## Calculated minimum direct gap, density and mean nearest-neighbour distance of crystals of two elements

For 10 crystals of two elements I computed minimum direct gap, density and mean nearest-neighbour distance at the BEEF-vdW level in VASP 6.6.1. The table gives the values.

| crystal | structure | minimum direct gap (eV) | density (g/cm³) | mean nearest-neighbour distance (Å) |
|---|---|---|---|---|
| ZnTe | P6_422 | 0.2 | 5.85 | 2.7412 |
| InTe | I4/mcm | 0.3 | 5.70 | 3.0777 |
| YN | rock salt | 0.7 | 5.76 | 2.4565 |
| ZnTe | wurtzite | 1.0 | 5.30 | 2.6963 |
| Si7Ge | R3m | 1.4 | 2.69 | 2.3694 |
| SiSe2 | C222_1 | 1.9 | 3.47 | 2.3126 |
| Y2O3 | P-3m1 | 4.5 | 5.39 | 2.2866 |
| MgO | rock salt | 4.6 | 3.46 | 2.1310 |
| CO2 | Pbcn | 6.4 | 1.49 | 1.1734 |
| CO2 | Pnma | 6.5 | 1.51 | 1.1737 |

The minimum direct gap and the mean nearest-neighbour distance tend to move in opposite directions: a larger minimum direct gap usually comes with a smaller mean nearest-neighbour distance. An exception is InTe: its minimum direct gap (0.3 eV) is larger than that of ZnTe (P6_422) (0.2 eV), yet its mean nearest-neighbour distance (3.0777 Å) is larger than that of ZnTe (P6_422) (2.7412 Å). I find the largest minimum direct gap for CO2 (Pnma) (6.5 eV) and the smallest for ZnTe (P6_422) (0.2 eV).